# Crystals that contain magnesium: transverse speed of sound and bulk modulus

The table below lists the transverse speed of sound and bulk modulus of 10 crystals that contain magnesium, all calculated with PET-OMat-S in UPET 0.3.1.

| crystal | structure | transverse speed of sound (km/s) | bulk modulus (GPa) |
|---|---|---|---|
| Mg3HgGe2Se8 | C2 | 1.82 | 28 |
| CaMg2Bi2 | P-3m1 | 1.93 | 35 |
| MgZn3Cd4Te5Se3 | Pm | 1.80 | 40 |
| Mg2Cd2TeSe3 | C2 | 1.85 | 42 |
| Mg3Zn3Se4S2 | Pmn2_1 | 2.41 | 53 |
| MgMn6Ge3Sn3 | P-6m2 | 2.65 | 94 |
| Mg2GeSnO6 | R3 | 3.97 | 148 |
| Mg3FeB8 | Cmmm | 6.41 | 162 |
| Mg3ZnSi4N8 | P1 | 5.58 | 171 |
| Mg2MnB6 | C2/m | 6.63 | 224 |

The highest bulk modulus in the table belongs to Mg2MnB6 (224 GPa). The lowest bulk modulus belongs to Mg3HgGe2Se8 (28 GPa). There is a general tendency for the transverse speed of sound to be higher in crystals whose bulk modulus is higher. Counterexample: MgZn3Cd4Te5Se3, bulk modulus 40 GPa, transverse speed of sound 1.80 km/s, against Mg3HgGe2Se8, bulk modulus 28 GPa, transverse speed of sound 1.82 km/s. The bulk modulus is higher for MgZn3Cd4Te5Se3, the transverse speed of sound lower.